For 13 crystals of space group P3m1, the table reports the mean nearest-neighbour distance, density and density of states near the Fermi level, computed at the LAK level in VASP. The mean atomic mass is not a calculated result. It follows directly from the chemical formula.

\begin{tabular}{lrrrr}
\hline
crystal & mean nearest-neighbour distance (Å) & density (g/cm³) & DOS within 0.2 eV of the Fermi level (states/eV per atom) & mean atomic mass (u) \\
\hline
Al3PN2 & 1.970 & 2.883 & 0.02 & 23.32 \\
Al3AsN2 & 1.985 & 3.634 & 0.12 & 30.65 \\
Al3SbN2 & 2.043 & 3.854 & 0.15 & 38.45 \\
Si3Ge2C & 2.171 & 3.686 & 0.05 & 40.25 \\
Ga2CO & 1.986 & 5.428 & 0.10 & 41.86 \\
TiWSiC3 & 1.959 & 6.627 & 0.36 & 49.30 \\
ZrTa2SiC4 & 2.025 & 7.883 & 0.56 & 66.16 \\
NbWCN & 2.186 & 11.356 & 0.44 & 75.69 \\
Si2Ge3Pb & 2.484 & 5.173 & 0.10 & 80.21 \\
Co2NiIr & 2.528 & 12.236 & 0.77 & 92.19 \\
Ta4PtSnC4 & 2.162 & 11.056 & 0.56 & 108.56 \\
TaWC & 2.155 & 15.623 & 0.32 & 125.60 \\
InAuSb2 & 2.780 & 6.738 & 0.62 & 138.83 \\
\hline
\end{tabular}

Of the crystals listed, Co2NiIr has the highest density of states near the Fermi level (0.77 states/eV per atom) and Al3PN2 the lowest (0.02 states/eV per atom). Across the table, the density of states near the Fermi level mostly rises with the density, though not in every case. One case that departs from this is TaWC, whose density of 15.623 g/cm³ exceeds the 6.738 g/cm³ of InAuSb2, while its density of states near the Fermi level of 0.32 states/eV per atom is lower than the 0.62 states/eV per atom of InAuSb2. For Al3PN2 0.02 states/eV per atom, Al3AsN2 0.12 states/eV per atom, Al3SbN2 0.15 states/eV per atom, where one element descends its group, every step brings an increase in the density of states near the Fermi level. The 3 crystals that contain aluminium have a mean density of states near the Fermi level of 0.10 states/eV per atom, compared with 0.39 states/eV per atom for the others.